# Computed formation energies for crystals that contain zirconium

We calculate the formation energies of 9 crystals that contain zirconium with PBEsol, using GPAW 26.7.0, and collect the values in the table below. We take the mean atomic mass from the formula, not from the calculations.

| crystal | formation energy (eV/atom) | mean atomic mass (u) |
|---|---|---|
| ZrTa2 (I4/mmm) | 0.09 | 151 |
| ZrCu2PbTe4 (Pm) | -0.37 | 117 |
| Zr3In2Pb3N2 (P-4m2) | -0.31 | 115 |
| ZrTaGe2 (Pmmm) | -0.39 | 104 |
| ZrHf2PdSi4 (Pm) | -0.68 | 83 |
| Zr3Cu4Ge2 (P-62m) | -0.55 | 75 |
| ZrHfTiPdSi4 (Pm) | -0.69 | 67 |
| ZrSiGeN4 (Cm) | -0.71 | 35 |
| Ca2ZrTiO6 (P4mm) | -3.22 | 32 |

The formation energy ranges from -3.22 eV/atom for Ca2ZrTiO6 to 0.09 eV/atom for ZrTa2. Where the mean atomic mass is higher, the formation energy is mostly higher too. The tendency does not hold between ZrCu2PbTe4 and Zr3In2Pb3N2: the mean atomic mass is 117 u for ZrCu2PbTe4 and 115 u for Zr3In2Pb3N2, but the formation energy is -0.37 eV/atom for ZrCu2PbTe4 and -0.31 eV/atom for Zr3In2Pb3N2, so ZrCu2PbTe4 has the lower formation energy. Some of the crystals here exist only on paper, and calculations like these do not tell which of them can be made.